Table of densities of states near the Fermi level for crystals that contain nitrogen

The following table gives densities of states near the Fermi level for 9 crystals that contain nitrogen. The values were obtained with HSE06, as implemented in the unnamed code. Before these calculations, all structures had been relaxed with r2SCAN. The column with the mean atomic mass follows from the formula alone.

| crystal | structure | mean atomic mass (u) | DOS within 0.2 eV of the Fermi level (states/eV per atom) |
|---|---|---|---|
| Cr2N | P-31m | 39.33 | 0.60 |
| Ti2N | P-31m | 36.58 | 0.52 |
| TiTa2N3 | Amm2 | 75.30 | 0.37 |
| Nb2CN | Pmmn | 52.96 | 0.35 |
| Zr4AlSiN2 | P-6m2 | 56.00 | 0.32 |
| HfNbRu2N4 | P3m1 | 66.20 | 0.32 |
| ZrHfTiN3 | P3m1 | 59.93 | 0.29 |
| Ta2N | P-31m | 125.30 | 0.25 |
| Ti2W3N5 | P-6m2 | 71.73 | 0.20 |

As a tendency, the density of states near the Fermi level is lower for the crystals with a higher mean atomic mass. TiTa2N3 and ZrHfTiN3 run against this tendency. The mean atomic mass is 75.30 u for TiTa2N3 and 59.93 u for ZrHfTiN3, but the density of states near the Fermi level of TiTa2N3, 0.37 states/eV per atom, is higher than that of ZrHfTiN3, 0.29 states/eV per atom. Cr2N shows the highest density of states near the Fermi level in the table, 0.60 states/eV per atom, while Ti2W3N5 shows the lowest, 0.20 states/eV per atom.